### Results for crystals of space group I-4m2: volume per atom, band gap, effective hole mass and effective electron mass

Here you'll find 7 crystals of space group I-4m2. For each, the volume per atom, band gap, effective hole mass and effective electron mass were calculated with PBEsol in the unnamed plane-wave code. Keep in mind that PBEsol usually gives band gaps below the measured ones.

\begin{tabular}{lrrrr}
\hline
crystal & volume per atom (Å³) & band gap (eV) & hole mass (mₑ) & electron mass (mₑ) \\
\hline
LaTaSiGeO8 & 12.136 & 3.15 & 1.2 & 0.615 \\
Li2YInO4 & 11.559 & 2.61 & 0.9 & 0.396 \\
Mg5TeSe4 & 27.486 & 1.82 & 0.7 & 0.188 \\
YAl2InN4 & 11.129 & 1.12 & 0.4 & 0.163 \\
La3Ti2N3O4 & 13.039 & 0.94 & 0.6 & 0.431 \\
Al2CuAsTe2 & 25.438 & 0.83 & 0.2 & 0.149 \\
Cd5TeSe4 & 29.272 & 0.37 & 0.1 & 0.043 \\
\hline
\end{tabular}

- Among these, LaTaSiGeO8 has the largest band gap (3.15 eV) and Cd5TeSe4 has the smallest band gap (0.37 eV).
- There is a general tendency here: the effective hole mass is mostly larger where the band gap is larger.
- Not every pair fits. The band gap of YAl2InN4 is larger than that of La3Ti2N3O4 (1.12 eV against 0.94 eV), and still the effective hole mass of YAl2InN4 is smaller (0.4 mₑ against 0.6 mₑ).
- The 3 crystals that contain oxygen have a mean band gap of 2.23 eV, the others one of 1.04 eV.